## Data set: minimum optical phonon frequency, volume per atom and maximum zone-centre phonon frequency without LO shift of crystals that contain germanium

Included here are 15 crystals that contain germanium, each with its minimum optical phonon frequency, volume per atom and maximum zone-centre phonon frequency without LO shift. The calculations were carried out in UPET at the PET-OMat-S+D3(BJ) level.

\begin{tabular}{lrrr}
\hline
crystal & min. optical phonon at Γ (cm⁻¹) & volume per atom (Å³) & max. phonon at Γ, no LO shift (cm⁻¹) \\
\hline
Hf2GeN4 (Pm) & -147 & 14.82 & 871 \\
GeSn5N8 (Pm) & -144 & 15.64 & 794 \\
Ba6GeO8 (Fm-3m) & 19 & 20.61 & 429 \\
GeSnSe3S (P3m1) & 27 & 23.29 & 326 \\
GeSnSeS3 (P3m1) & 31 & 21.97 & 370 \\
MgGeAs2 (Pna2\_1) & 47 & 24.65 & 300 \\
SiGe5P8 (Cc) & 54 & 20.70 & 515 \\
MgGeAs2 (I-42d) & 63 & 24.58 & 296 \\
GeSn3Se4S4 (P3m1) & 65 & 23.35 & 316 \\
Sr6GeO8 (Fm-3m) & 71 & 16.86 & 472 \\
MgCdGe2P4 (I-4) & 75 & 21.96 & 385 \\
GeO2 (P4\_2/mnm) & 114 & 9.59 & 801 \\
MgGeN2 (P3m1) & 142 & 12.00 & 804 \\
SiGeO4 (Cmmm) & 147 & 8.71 & 862 \\
Li2GeO3 (Cmc2\_1) & 148 & 10.57 & 775 \\
\hline
\end{tabular}

Of the crystals listed, SiGeO4 has the smallest volume per atom (8.71 Å³) and MgGeAs2 (Pna2_1) the largest (24.65 Å³). In most cases, the entries with a higher maximum zone-centre phonon frequency without LO shift are those with a smaller volume per atom. Hf2GeN4 and GeO2 go against this tendency. The maximum zone-centre phonon frequency without LO shift of Hf2GeN4 is higher (871 cm⁻¹ compared with 801 cm⁻¹), but its volume per atom, at 14.82 Å³, is larger than the 9.59 Å³ of GeO2. Splitting the table, the 5 crystals that contain oxygen average 13.27 Å³ in volume per atom, and the remainder 20.30 Å³. Please read any negative phonon frequency in the table as an imaginary one. It shows that the structure is not stable in this form.